## Computed mean nearest-neighbour distance and surface energy of films that contain iron

The table contains 12 films that contain iron together with their mean nearest-neighbour distance and surface energy, which were calculated with PET-OMat-S in UPET 0.3.1.

| crystal | crystal structure | film | mean nearest-neighbour distance (Å) | surface energy (J/m²) |
|---|---|---|---|---|
| LaFeGe3(100) | I4mm | 6.5 Å | 2.53 | 1.0 |
| BaFe2P2(101) | I4/mmm | 14.5 Å | 2.41 | 1.2 |
| CeFeCoP2(100) | I-4m2 | 3.7 Å | 2.28 | 1.5 |
| FeNiSi2(001) | P2_1 | 4.5 Å | 2.29 | 1.5 |
| AlFe(110) | CsCl type | 16.3 Å | 2.48 | 1.9 |
| Al2FeIr(110) | Heusler | 6.2 Å | 2.54 | 1.9 |
| FeCoP(001) | Pnma | 9.7 Å | 2.20 | 2.0 |
| Fe3CoNiPd(010) | Amm2 | 5.3 Å | 2.45 | 2.1 |
| Fe3Si(110) | Fm-3m | 3.9 Å | 2.39 | 2.2 |
| FeCo(010) | Cmmm | 12.0 Å | 2.43 | 2.3 |
| Fe2CoNi(100) | Imm2 | 7.4 Å | 2.40 | 2.3 |
| CrFe2(10-10) | P-3m1 | 10.3 Å | 2.39 | 2.9 |

Across the table, the mean nearest-neighbour distance did not follow the surface energy in any clear way. CrFe2(10-10) came out with the highest surface energy, 2.9 J/m², and LaFeGe3(100) with the lowest surface energy, 1.0 J/m².